Calculated values of volume per atom, density, formation energy and density of states near the Fermi level for 13 crystals that contain hafnium are given below. All runs used PBEsol in VASP.

```
crystal	volume per atom (Å³)	density (g/cm³)	formation energy (eV/atom)	DOS within 0.2 eV of the Fermi level (states/eV per atom)
HfNbVN3 (Imm2)	10.26	9.8	-1.4470	0.4
HfTi2CN2 (P3m1)	10.26	8.5	-1.6159	0.4
HfNbO4 (P-4m2)	10.54	8.8	-3.0387	0.6
Zr2HfCrN4 (C2/m)	10.88	9.0	-1.5703	0.3
Hf5C4N (R-3m)	12.06	13.1	-1.2568	0.2
HfRuPb2O6 (P4/mmm)	12.97	10.1	-1.8111	0.5
HfNbSiC (P4/mmm)	14.60	8.9	-0.1369	0.4
HfPdSiP (P4/nmm)	15.43	9.3	-0.7683	0.6
HfTi3Ge4 (Pmmm)	16.25	7.8	-0.5314	0.5
ZrHfSi2 (Pmmm)	17.27	7.8	-0.5894	0.4
Hf3Pt4 (I4/mmm)	17.62	17.7	-0.9697	0.6
HfAl (WC type)	19.00	9.0	-0.2044	1.1
HfTa (C2/m)	19.43	15.4	0.1084	1.3
```

- A higher formation energy tended to go with a larger volume per atom in this table.
- HfNbSiC and Hf3Pt4 were one exception. Although HfNbSiC had the higher formation energy (-0.1369 eV/atom, against -0.9697 eV/atom for Hf3Pt4), its volume per atom of 14.60 Å³ was smaller than the 17.62 Å³ of Hf3Pt4.
- HfNbVN3 and HfRuPb2O6 also went against the trend. HfNbVN3 had the higher formation energy of the two (-1.4470 eV/atom against -1.8111 eV/atom), but its volume per atom was smaller, at 10.26 Å³ against 12.97 Å³ for HfRuPb2O6.
- The formation energy ranged from -3.0387 eV/atom for HfNbO4 up to 0.1084 eV/atom for HfTa.

Not all of these crystals have necessarily been made. Some exist only on paper, and the calculations did not decide the question.